**Results for crystals that contain germanium: minimum direct gaps**

Values of minimum direct gaps for 15 crystals that contain germanium are given below. They were calculated with Quantum ESPRESSO 7.5 at the WC level. All structures had first been relaxed using r2SCAN. The mean atomic mass is not a calculated result. It follows from the formula.

```
crystal    structure  minimum direct gap (eV)  mean atomic mass (u)
Cs3AuGe4        Pmmn                    1.015                   111
Ge6Te5Se          Cm                    0.655                    96
Rb3AuGe4        Pmmn                    0.986                    93
Ge2Sb2S5          Cm                    0.361                    61
Si3Ge5          P3m1                    0.272                    56
ZrHfGe2O8         P2                    3.625                    45
GeSnO4         F-43m                    2.031                    43
ZnGeO3           R-3                    2.577                    37
GeO2            Pbcn                    2.009                    35
Ge2SiN4       P2_1/m                    2.905                    33
ZrSiGeO6          P2                    4.794                    32
SiGe3O8         C2/m                    2.306                    31
TiGeO4          P312                    4.082                    31
TiGeO4         F-43m                    4.465                    31
SiGeO4         F-43m                    4.349                    27
```

- Crystals with a larger minimum direct gap mostly have a lower mean atomic mass.
- Compare Cs3AuGe4 with Si3Ge5. The minimum direct gap is 1.015 eV for Cs3AuGe4 and 0.272 eV for Si3Ge5. The mean atomic mass is 111 u for Cs3AuGe4 and 56 u for Si3Ge5, so Cs3AuGe4 has the higher mean atomic mass despite its larger minimum direct gap.
- ZrSiGeO6 and Si3Ge5 mark the two ends of the minimum direct gap range. The value is 4.794 eV for ZrSiGeO6 and 0.272 eV for Si3Ge5.